**Calculated net spin moment per atom, density of states near the Fermi level, mean nearest-neighbour distance and degree of spin polarisation near the Fermi level of crystals that contain cobalt**

Calculations with BLYP, performed in SIESTA, provide the net spin moment per atom, density of states near the Fermi level, mean nearest-neighbour distance and degree of spin polarisation near the Fermi level of the 11 crystals that contain cobalt shown below.

| crystal | structure | net moment per atom (μB) | DOS within 0.2 eV of the Fermi level (states/eV per atom) | mean nearest-neighbour distance (Å) | degree of spin polarisation (%) |
|---|---|---|---|---|---|
| CoRu3 | Pmm2 | 0.15 | 1.12 | 2.6345 | 0.86 |
| TiCo | CsCl type | 0.43 | 0.99 | 2.6110 | 33.97 |
| CoRu | NiAs type | 0.75 | 1.46 | 2.6061 | 13.51 |
| CoCu | NiAs type | 0.78 | 0.96 | 2.5213 | 65.94 |
| CoAgO2 | P4/mmm | 0.79 | 1.23 | 2.2345 | 72.11 |
| Mn2CoSnO6 | R3 | 0.90 | 0.40 | 2.0248 | 99.95 |
| CoRu | CsCl type | 0.95 | 2.06 | 2.5767 | 37.54 |
| AlCo3 | Immm | 1.07 | 1.08 | 2.4897 | 63.16 |
| CoNi | NiAs type | 1.17 | 1.12 | 2.5085 | 72.81 |
| Co3Cu | C2/m | 1.23 | 1.06 | 2.5015 | 70.28 |
| Co3Pd | C2/m | 1.39 | 1.08 | 2.5196 | 74.66 |

There is a general tendency for the degree of spin polarisation near the Fermi level to be higher when the net spin moment per atom is larger. The tendency does not hold for Co3Cu and Mn2CoSnO6: Co3Cu has the larger net spin moment per atom of the two, 1.23 μB against 0.90 μB, but its degree of spin polarisation near the Fermi level, 70.28 %, is lower than that of Mn2CoSnO6, 99.95 %.